We calculated density of states near the Fermi level and maximum shift of a host atom for 16 point defects in crystals that contain tungsten with PBEsol. VASP was used for all runs. The results are listed below.

| crystal | crystal structure | defect | DOS within 0.4 eV of the Fermi level (states/eV per atom) | max. shift of a host atom (Å) |
|---|---|---|---|---|
| WN | wurtzite | N interstitial, cell of 37 atoms | 0.5 | 1.44 |
| WSi4C5 | R3m | O interstitial, cell of 41 atoms | 0.2 | 0.58 |
| W4Si5Ge3 | Pm | Si-on-W antisite (site 1 of 4), cell of 24 atoms | 0.3 | 0.21 |
| W2MoSi6 | Fmmm | Si-on-W antisite, cell of 27 atoms | 0.2 | 0.18 |
| W4MoN5 | P-6m2 | N vacancy (site 2 of 3), cell of 39 atoms | 0.5 | 0.12 |
| NbCo4W | F-43m | W-on-Co antisite, cell of 24 atoms | 1.4 | 0.10 |
| Co4WMo | F-43m | Mo-on-Co antisite, cell of 24 atoms | 1.5 | 0.10 |
| ZrWC | P3m1 | W vacancy, cell of 26 atoms | 0.6 | 0.08 |
| NbAl6W | Cmmm | Al-on-Nb antisite, cell of 32 atoms | 0.4 | 0.06 |
| Ag3Ir3W4Mo2 | Pm | Ag-on-Ir antisite (next to 2 Ag, 2 Ir, 4 Mo and 4 W), cell of 24 atoms | 0.6 | 0.05 |
| AgW3 | Cu3Au type | Ag vacancy, cell of 31 atoms | 0.6 | 0.05 |
| Re3WB8 | Imm2 | Re vacancy (site 1 of 2), cell of 23 atoms | 0.3 | 0.05 |
| TaWMo2 | Heusler | Ta vacancy, cell of 31 atoms | 0.6 | 0.05 |
| WMoSi4 | P4/mmm | Si-on-Mo antisite, cell of 24 atoms | 0.3 | 0.03 |
| WSiGe | I4mm | Ge-on-Si antisite, cell of 27 atoms | 0.2 | 0.02 |
| W3MoSi7Ge | Cm | Mo-on-W antisite (site 1 of 3), cell of 36 atoms | 0.1 | 0.01 |

Of all crystals listed, the N interstitial in WN has the largest maximum shift of a host atom (1.44 Å) and the Mo-on-W antisite in W3MoSi7Ge the smallest (0.01 Å). No clear link between the maximum shift of a host atom and the density of states near the Fermi level is seen here.